# Crystals that contain tantalum and their calculated density, volume per atom and formation energy

The table lists the density, volume per atom and formation energy of 11 crystals that contain tantalum, as calculated with r2SCAN in VASP.

<table>
<tr><th>crystal</th><th>structure</th><th>density (g/cm³)</th><th>volume per atom (Å³)</th><th>formation energy (eV/atom)</th></tr>
<tr><td>TiTaAl6</td><td>C2/m</td><td>5.191</td><td>15.6</td><td>−0.412</td></tr>
<tr><td>Na2TaZnO4</td><td>P-6m2</td><td>5.388</td><td>13.7</td><td>−2.011</td></tr>
<tr><td>Ti2TaNbSi8</td><td>Pm</td><td>5.657</td><td>14.5</td><td>−0.434</td></tr>
<tr><td>ZrTi2TaSi4</td><td>Pmmm</td><td>6.356</td><td>15.7</td><td>−0.435</td></tr>
<tr><td>Ta3Si5C8</td><td>P-4</td><td>6.866</td><td>11.8</td><td>0.023</td></tr>
<tr><td>SrTa2SnO6</td><td>P4/mmm</td><td>8.354</td><td>13.2</td><td>−2.619</td></tr>
<tr><td>TaWSi4</td><td>Cmme</td><td>9.463</td><td>14.0</td><td>−0.336</td></tr>
<tr><td>TiTaN2</td><td>P-3m1</td><td>10.307</td><td>10.3</td><td>−1.367</td></tr>
<tr><td>TaVCN</td><td>R-3m</td><td>10.733</td><td>10.0</td><td>−0.878</td></tr>
<tr><td>TaCo2Ni</td><td>R-3m</td><td>12.507</td><td>11.9</td><td>−0.198</td></tr>
<tr><td>HfTaN2</td><td>C2</td><td>14.470</td><td>11.1</td><td>−1.516</td></tr>
</table>

The density ranges from 5.191 g/cm³ for TiTaAl6 to 14.470 g/cm³ for HfTaN2. The density is mostly lower where the volume per atom is larger.

Against this trend, the density of ZrTi2TaSi4 (6.356 g/cm³) is higher than that of Na2TaZnO4 (5.388 g/cm³), even though the volume per atom of ZrTi2TaSi4 (15.7 Å³) is larger than that of Na2TaZnO4 (13.7 Å³). A larger volume per atom is found for ZrTi2TaSi4 than for Na2TaZnO4, yet ZrTi2TaSi4 has the higher density. The reason lies in the mean atomic mass, which is 60 u for ZrTi2TaSi4 and 45 u for Na2TaZnO4. As density equals mean atomic mass over volume per atom, the heavier atoms of ZrTi2TaSi4 decide the comparison. A mean density of 11.837 g/cm³ is found for the 3 crystals that contain nitrogen, compared with 7.473 g/cm³ for the remainder.